## Surface energy and electron affinity of films with (110) faces

This entry records surface energy and electron affinity for 13 films with (110) faces. None of the values are measured: each comes from a WC calculation in SIESTA.

| crystal | crystal structure | film | surface energy (J/m²) | electron affinity (eV) |
|---|---|---|---|---|
| CdS(110) | zinc blende | 12.4 Å | 0.5 | 4.3 |
| TlCuSe2(110) | I-42d | 8.3 Å | 0.4 | 4.8 |
| ZnF2(110) | rutile | 10.0 Å | 0.6 | 4.9 |
| LiAgF2(110) | Pmn2_1 | 8.5 Å | 0.2 | 4.6 |
| CdCN2(110) | I-42d | 10.3 Å | 0.3 | 3.5 |
| FeN(110) | zinc blende | 6.0 Å | 1.7 | 5.0 |
| ScInN2(110) | P4/mmm | 4.6 Å | 1.1 | 3.7 |
| SnS2(110) | I-42d | 7.8 Å | 0.6 | 4.9 |
| GaAs(110) | zinc blende | 8.0 Å | 0.7 | 3.9 |
| SrTe(110) | rock salt | 4.8 Å | 0.6 | 1.6 |
| CuInS2(110) | I-42d | 5.9 Å | 0.6 | 4.3 |
| Sr2SnO4(110) | Cmce | 13.0 Å | 1.2 | 2.8 |
| K2IBr(110) | P4/mmm | 14.8 Å | 0.2 | 1.4 |

Of the crystals listed, FeN(110) has the largest electron affinity, at 5.0 eV, whilst K2IBr(110) has the smallest, at 1.4 eV. Surface energy and electron affinity do not appear to be connected in any clear way across these crystals.